### Selenium-doped crystals that contain sulfur, with calculated gap between filled and empty levels and substitution energy

The table below lists the gap between filled and empty levels and substitution energy of 6 selenium-doped crystals that contain sulfur, all calculated with PBE in CP2K 2026.2.

```
crystal   crystal structure                                                                defect  gap between filled and empty levels (eV)  substitution energy (eV)
ZrSO                 P4/nmm                                            Se-doped, cell of 24 atoms                                       0.8                      0.62
V2SiS2N2              P-6m2  Se-doped, −2.4% biaxial strain in the (0001) plane, cell of 28 atoms                                       0.0                      7.78
PbS               rock salt                                            Se-doped, cell of 32 atoms                                       0.4                      0.06
Pb3TeS2               P-3m1                                            Se-doped, cell of 24 atoms                                       0.2                     -0.22
NaS2                  I-42d                                            Se-doped, cell of 24 atoms                                       1.9                      0.14
Pb2TeS                 R-3m  Se-doped, −1.5% biaxial strain in the (0001) plane, cell of 28 atoms                                       0.2                      0.01
```

Of all entries, Se-doped NaS2 shows the largest gap between filled and empty levels (1.9 eV). At the other end stands Se-doped V2SiS2N2, with 0.0 eV. In this set of crystals, the gap between filled and empty levels shows no clear dependence on the substitution energy.

Only neutral defects are treated, and the energies assume that atoms are exchanged with the pure elements.